Worked example on crystals that contain sulfur: elastic constant C12 and Fermi velocity

Using VASP with r2SCAN, the elastic constant C12 and Fermi velocity were calculated for each of 13 crystals that contain sulfur, and the table records the results.

```
crystal,structure,C12 (GPa),mean Fermi velocity (×10⁵ m/s)
YS,rock salt,27,9.0
CdHgS2,P4/mmm,57,4.8
InS,rock salt,63,7.9
VS,I4_1md,95,2.8
SnSF2,P4/mmm,8,1.6
ThS,rock salt,35,6.2
TaS,I4_1md,157,5.4
Cd2TeS,P4/mmm,50,4.8
LuS,rock salt,27,9.6
PtS,rock salt,109,11.1
NbS,I4_1md,135,4.7
WS3,ReO3 type,39,5.4
PbS,P4_2/mmc,16,3.2
```

Knowing the Fermi velocity of a crystal in this set did not tell us much about its elastic constant C12. At one end of the range stood PtS, with a Fermi velocity of 11.1 ×10⁵ m/s, the highest Fermi velocity in the table. At the other end stood SnSF2, with 1.6 ×10⁵ m/s. With only one element exchanged for its heavier group partner at each step, the Fermi velocity went up every time: VS 2.8 ×10⁵ m/s, NbS 4.7 ×10⁵ m/s, TaS 5.4 ×10⁵ m/s.